Results for crystals of space group P6/mmm that contain germanium: elastic constant C13 and Poisson's ratio

My calculations with PBEsol in the unnamed plane-wave code gave the elastic constant C13 and Poisson's ratio of the 9 crystals of space group P6/mmm that contain germanium shown in the table.

```
crystal   C13 (GPa)  Poisson's ratio
GaRu3Ge2        119            0.375
GaIr3Ge2        133            0.317
CdRe3Ge2        107            0.310
GaRh3Ge2        111            0.295
GaCo3Ge2         98            0.273
Mn3CdGe2         91            0.260
Mn3Ge2Pb         73            0.246
Mn3Ge2Sn         73            0.243
Mn3ZnGe2         56            0.205
```

The Poisson's ratio ranges from 0.205 for Mn3ZnGe2 to 0.375 for GaRu3Ge2. There is a rough trend in the table. The crystals with a higher Poisson's ratio usually also have a higher elastic constant C13. An example that breaks the pattern is GaRu3Ge2 compared with GaIr3Ge2. Its Poisson's ratio (0.375) is higher than that of GaIr3Ge2 (0.317), and still its elastic constant C13 (119 GPa) is lower than the 133 GPa of GaIr3Ge2. The crystals GaCo3Ge2 0.273, GaRh3Ge2 0.295, GaIr3Ge2 0.317 differ only in one element, which moves down a group. Along this series the Poisson's ratio increases every time.